# The density of states near the Fermi level and defect formation energy of point defects in crystals that contain silicon

Using VASP and r2SCAN, we obtained the density of states near the Fermi level and defect formation energy of 9 point defects in crystals that contain silicon, listed in the table that follows.

\begin{tabular}{lrrrr}
\hline
crystal & crystal structure & defect & DOS within 0.4 eV of the Fermi level (states/eV per atom) & defect formation energy (eV) \\
\hline
W3MoSi8 & Cmmm & Mo-on-W antisite (site 1 of 2), cell of 36 atoms & 0.096 & -0.48 \\
Ta2SiGe & Pmm2 & Ta-on-Ge antisite, cell of 32 atoms & 0.402 & 0.40 \\
Si3Ge7C4 & R3m & C vacancy (site 3 of 4), cell of 41 atoms & 0.221 & 0.41 \\
Ti3MoSi4 & Pm & Ti vacancy (site 1 of 3), cell of 31 atoms & 0.497 & 2.64 \\
ThOsSi3 & I4mm & Os vacancy, cell of 24 atoms & 0.367 & 3.15 \\
HfCoNiSi2 & C2/m & Co-on-Hf antisite, cell of 30 atoms & 0.491 & 3.36 \\
Si4GeSn2C5 & P3m1 & Sn vacancy (site 2 of 2), cell of 35 atoms & 0.158 & 3.60 \\
Ba2SrSi6 & P-1 & Sr interstitial, cell of 37 atoms & 0.330 & 4.02 \\
CoNi3Si8 & Cmmm & Si interstitial, cell of 25 atoms & 0.268 & 5.16 \\
\hline
\end{tabular}

The density of states near the Fermi level is highest for the Ti vacancy in Ti3MoSi4 (0.497 states/eV per atom) and lowest for the Mo-on-W antisite in W3MoSi8 (0.096 states/eV per atom). We find no clear relation between the density of states near the Fermi level and the defect formation energy in this table.